## The maximum atomic spin moments of crystals that contain fluorine

For 8 crystals that contain fluorine, the maximum atomic spin moments come from calculations with r2SCAN in VASP. The table collects them. The crystal structures were relaxed beforehand with another method, PBE+U. The calculations do not give the mean atomic mass. It is derived from the formula of each crystal.

| crystal | mean atomic mass (u) | max. spin moment of an atom (μB) |
|---|---|---|
| KLiMnF4 (P6_3) | 25.3 | 4.5 |
| KCaCoF6 (P1) | 28.0 | 3.2 |
| Sr2CrCuF9 (P2_1) | 35.5 | 2.9 |
| Sr2Ca2Co3F14 (P-62m) | 33.2 | 2.7 |
| Li2Ni2F7 (Ima2) | 24.0 | 2.1 |
| Cs2KV2F9 (P6_3/mmc) | 41.3 | 1.9 |
| Rb4CdNi3F12 (R-3m) | 42.9 | 1.8 |
| VAgF5 (Pnma) | 36.3 | 1.0 |

- At the top of the range in maximum atomic spin moment is KLiMnF4, with 4.5 μB. At the bottom is VAgF5, with 1.0 μB.
- The maximum atomic spin moment and the mean atomic mass tend to move in opposite directions. A larger maximum atomic spin moment usually comes with a lower mean atomic mass.
- KCaCoF6 and Li2Ni2F7 break the tendency. With 3.2 μB, KCaCoF6 has a larger maximum atomic spin moment than Li2Ni2F7, which has 2.1 μB. Yet the mean atomic mass of KCaCoF6, 28.0 u, is higher than that of Li2Ni2F7, 24.0 u.
- The mean maximum atomic spin moment is 3.2 μB for the 3 crystals that contain potassium, and 2.1 μB for the others.